**Crystals that contain nickel: density of states near the Fermi level, maximum atomic spin moment and Fermi velocity**

For 7 crystals that contain nickel, vdW-DF-cx calculations in SIESTA yield the density of states near the Fermi level, maximum atomic spin moment and Fermi velocity shown in the table. Before these runs, PBE relaxes each crystal structure. The calculations do not produce the mean atomic mass. The formula determines it.

```
crystal,DOS within 0.2 eV of the Fermi level (states/eV per atom),mean atomic mass (u),max. spin moment of an atom (μB),mean Fermi velocity (×10⁵ m/s)
TiAlCoNi (P4mm),0.959,48.12,0.0,2.590
FeNi (WC type),0.880,57.27,2.5,3.351
MnNi3 (Cu3Au type),1.146,57.75,3.0,2.194
Ni2Pd (P-3m1),1.775,74.60,0.7,2.406
NiPd (Pmmn),1.677,82.56,0.8,2.150
CoNiPt (Imm2),0.998,104.24,1.8,3.105
NiPt (WC type),1.833,126.89,0.8,2.415
```

Crystals with a higher mean atomic mass mostly have a higher density of states near the Fermi level as well. One exception is CoNiPt compared with Ni2Pd. Its mean atomic mass is higher (104.24 u against 74.60 u), while its density of states near the Fermi level is lower (0.998 states/eV per atom against 1.775 states/eV per atom). At 1.833 states/eV per atom, the density of states near the Fermi level of NiPt is the highest in the set. FeNi has the lowest, 0.880 states/eV per atom.